The entries of the following table give the minimum direct gap and effective hole mass of 12 crystals that contain aluminium, as computed with vdW-DF-cx in SIESTA. Before these calculations, the structures were relaxed with a different method, PBE.

| crystal | structure | minimum direct gap (eV) | hole mass (mₑ) |
|---|---|---|---|
| AlGa5N6 | P31m | 2.130 | 0.4 |
| ScAlN2 | C2/m | 1.179 | 0.4 |
| Al4InSb5 | Imm2 | 0.875 | 0.1 |
| AlB5N6 | P31m | 5.164 | 0.7 |
| Ga3AlN4 | Pc | 2.284 | 0.5 |
| Sc5AlN6 | P31m | 0.728 | 0.4 |
| Sr4AlSbO8 | C2/m | 2.591 | 2.6 |
| Al4SbAs2P | Amm2 | 0.749 | 0.2 |
| AlGa2N3 | Cc | 2.385 | 0.5 |
| Sr4NbAlO8 | C2/m | 2.542 | 2.8 |
| AlInP2 | R3m | 1.278 | 0.3 |
| LaYAl2O6 | P4/mmm | 3.208 | 1.3 |

At 2.8 mₑ, the effective hole mass of Sr4NbAlO8 is largest among these crystals, and at 0.1 mₑ, that of Al4InSb5 is smallest. Sorting the crystals by effective hole mass reveals a general tendency for the minimum direct gap to be larger where the effective hole mass is larger. Comparing Sr4NbAlO8 with AlB5N6 shows a departure from the tendency: Sr4NbAlO8 has the larger effective hole mass (2.8 mₑ versus 0.7 mₑ) but the smaller minimum direct gap (2.542 eV versus 5.164 eV). The 3 crystals that contain oxygen have a mean effective hole mass of 2.2 mₑ, while the mean for the remaining crystals is 0.4 mₑ.